A table of minimum optical phonon frequency, maximum zone-centre phonon frequency without LO shift and mean nearest-neighbour distance for crystals of three elements

Here we present minimum optical phonon frequency, maximum zone-centre phonon frequency without LO shift and mean nearest-neighbour distance for 9 crystals of three elements, all calculated with PBEsol in ABINIT.

```
crystal,structure,min. optical phonon at Γ (cm⁻¹),"max. phonon at Γ, no LO shift (cm⁻¹)",mean nearest-neighbour distance (Å)
RbPbI3,cubic perovskite,-30.4,89,3.375
InAuSb2,P3m1,22.9,172,2.695
LiAgTe,half-Heusler,123.7,207,2.785
LiTlGe,half-Heusler,145.5,222,2.785
GaInP2,P3m1,65.0,353,2.420
Ga6SbP5,P3m1,35.6,370,2.379
LiNbO3,cubic perovskite,-244.9,556,2.125
LiSrH3,cubic perovskite,297.2,1089,2.032
LiAlH4,P-43m,247.5,1882,1.666
```

The mean nearest-neighbour distance is largest for RbPbI3 (3.375 Å) and smallest for LiAlH4 (1.666 Å). As a general tendency, the mean nearest-neighbour distance is smaller in crystals whose maximum zone-centre phonon frequency without LO shift is higher. Compare LiTlGe and InAuSb2: the maximum zone-centre phonon frequency without LO shift is higher for LiTlGe (222 cm⁻¹ against 172 cm⁻¹), while the mean nearest-neighbour distance of LiTlGe is larger (2.785 Å against 2.695 Å). The phonon frequencies are listed below, with imaginary frequencies given as negative values. Any such value shows that the structure is not stable in this form.